Screening of crystals of two elements: degree of spin polarisation near the Fermi level, density of states near the Fermi level and net spin moment per atom

This table reports calculated degree of spin polarisation near the Fermi level, density of states near the Fermi level and net spin moment per atom for 18 crystals of two elements. All values come from PBE calculations performed in PySCF. The calculations were performed on structures that had been relaxed with PBEsol beforehand.

<table>
<tr><th>crystal</th><th>degree of spin polarisation (%)</th><th>DOS within 0.2 eV of the Fermi level (states/eV per atom)</th><th>net moment per atom (μB)</th></tr>
<tr><td>GdZn (CsCl type)</td><td>18.36</td><td>0.629</td><td>3.861</td></tr>
<tr><td>DyMg (CsCl type)</td><td>85.84</td><td>6.915</td><td>2.792</td></tr>
<tr><td>DyAs (rock salt)</td><td>94.67</td><td>3.125</td><td>2.577</td></tr>
<tr><td>Fe2Pd (P-6m2)</td><td>71.99</td><td>1.059</td><td>1.939</td></tr>
<tr><td>Fe3Sn (P6_3/mmc)</td><td>1.21</td><td>0.604</td><td>1.716</td></tr>
<tr><td>Co2Pd (P-6m2)</td><td>68.92</td><td>0.926</td><td>1.278</td></tr>
<tr><td>ErMg (CsCl type)</td><td>84.10</td><td>5.745</td><td>1.276</td></tr>
<tr><td>CrN (rock salt)</td><td>70.77</td><td>1.126</td><td>1.191</td></tr>
<tr><td>CrAs (NiAs type)</td><td>21.78</td><td>0.539</td><td>1.161</td></tr>
<tr><td>CoPt (WC type)</td><td>62.64</td><td>0.933</td><td>1.120</td></tr>
<tr><td>CoCu (WC type)</td><td>63.13</td><td>0.876</td><td>0.834</td></tr>
<tr><td>CoF3 (ReO3 type)</td><td>70.02</td><td>0.978</td><td>0.819</td></tr>
<tr><td>CoBr3 (ReO3 type)</td><td>75.33</td><td>1.902</td><td>0.605</td></tr>
<tr><td>CoCl3 (ReO3 type)</td><td>78.40</td><td>1.515</td><td>0.604</td></tr>
<tr><td>Ni2Pd (P-6m2)</td><td>80.81</td><td>1.932</td><td>0.558</td></tr>
<tr><td>MnSi (P2_13)</td><td>63.79</td><td>0.536</td><td>0.497</td></tr>
<tr><td>PrO2 (fluorite)</td><td>100.00</td><td>2.494</td><td>0.333</td></tr>
<tr><td>CoSi (CsCl type)</td><td>58.06</td><td>0.736</td><td>0.329</td></tr>
</table>

Crystals with a higher degree of spin polarisation near the Fermi level tend to have a higher density of states near the Fermi level as well, although the trend is not without exceptions. One departure from the trend concerns MnSi and GdZn. With 63.79 % against 18.36 %, MnSi has the higher degree of spin polarisation near the Fermi level, but its density of states near the Fermi level (0.536 states/eV per atom) is lower than that of GdZn (0.629 states/eV per atom).

The density of states near the Fermi level ranges from 0.536 states/eV per atom for MnSi to 6.915 states/eV per atom for DyMg. Along the series CoF3 0.978 states/eV per atom, CoCl3 1.515 states/eV per atom, CoBr3 1.902 states/eV per atom, in which one element moves down a group of the periodic table, the density of states near the Fermi level rises at each step.